## Computed mean nearest-neighbour distance and formation energy of selected crystals of space group Imm2

This table collects calculated mean nearest-neighbour distance and formation energy for 17 crystals of space group Imm2, obtained with PET-OMat-S in UPET. The column for mean atomic mass follows from the formula of each crystal and does not depend on the calculations.

| crystal | mean nearest-neighbour distance (Å) | mean atomic mass (u) | formation energy (eV/atom) |
|---|---|---|---|
| Si3Sn2C | 2.23 | 55.61 | 0.44 |
| Si2Ge4Sn3C | 2.31 | 71.48 | 0.20 |
| Si9Ge | 2.37 | 32.54 | 0.01 |
| InAu2Sb3 | 2.74 | 145.67 | -0.02 |
| GeSb2Te3Se | 2.79 | 111.13 | -0.07 |
| B7As2P3N2 | 1.87 | 24.75 | -0.10 |
| Al4InSb5 | 2.71 | 83.15 | -0.13 |
| GeBi2Te2Se2 | 2.78 | 129.10 | -0.14 |
| In5As2P3 | 2.60 | 81.69 | -0.23 |
| NiPdRuSi6 | 2.39 | 48.30 | -0.32 |
| MgHg2Te2Se | 2.76 | 126.61 | -0.45 |
| YZr2Al3Ni3 | 2.60 | 58.71 | -0.62 |
| Ti2Mo2CN | 2.05 | 52.28 | -0.63 |
| Al2InAsN2 | 2.08 | 45.29 | -0.65 |
| GdZn2AgPt2 | 2.72 | 131.01 | -0.69 |
| YAlInN3 | 2.19 | 45.45 | -0.76 |
| ZrHf2CN2 | 2.27 | 81.37 | -1.58 |

Crystals with a higher mean atomic mass mostly have a larger mean nearest-neighbour distance as well. An exception is Ti2Mo2CN, whose mean atomic mass of 52.28 u is higher than that of Si9Ge (32.54 u), while its mean nearest-neighbour distance, 2.05 Å, is smaller than that of Si9Ge, 2.37 Å. InAu2Sb3 and GeSb2Te3Se form another exception: InAu2Sb3 has the higher mean atomic mass (145.67 u against 111.13 u), but its mean nearest-neighbour distance of 2.74 Å is smaller than the 2.79 Å of GeSb2Te3Se. Among these crystals, the mean nearest-neighbour distance is largest for GeSb2Te3Se (2.79 Å) and smallest for B7As2P3N2 (1.87 Å).